## Computed formation energy, minimum direct gap and maximum atomic spin moment of selected crystals that contain chromium

The table lists the formation energy, minimum direct gap and maximum atomic spin moment of 6 crystals that contain chromium, calculated with PBE in Quantum ESPRESSO.

\begin{tabular}{lrrr}
\hline
crystal & formation energy (eV/atom) & minimum direct gap (eV) & max. spin moment of an atom (μB) \\
\hline
CrFeO3 (R3c) & -1.634 & 0.620 & 3.443 \\
LuCrO3 (R-3c) & -2.791 & 1.799 & 2.262 \\
LaYCr2O6 (R3) & -2.757 & 1.582 & 2.262 \\
LaCrO3 (R-3c) & -2.796 & 1.577 & 2.252 \\
CrCoO3 (R3c) & -1.484 & 0.480 & 2.172 \\
CrCoO3 (R32) & -1.489 & 0.880 & 2.168 \\
\hline
\end{tabular}

A higher formation energy usually goes together with a smaller minimum direct gap in this table. This does not hold for LuCrO3 and LaCrO3: LuCrO3 has the higher formation energy of the two, -2.791 eV/atom compared with -2.796 eV/atom, while its minimum direct gap of 1.799 eV is larger than the 1.577 eV of LaCrO3. Of all crystals in the table, LuCrO3 has the largest minimum direct gap, at 1.799 eV. CrCoO3 (R3c) has the smallest, at 0.480 eV.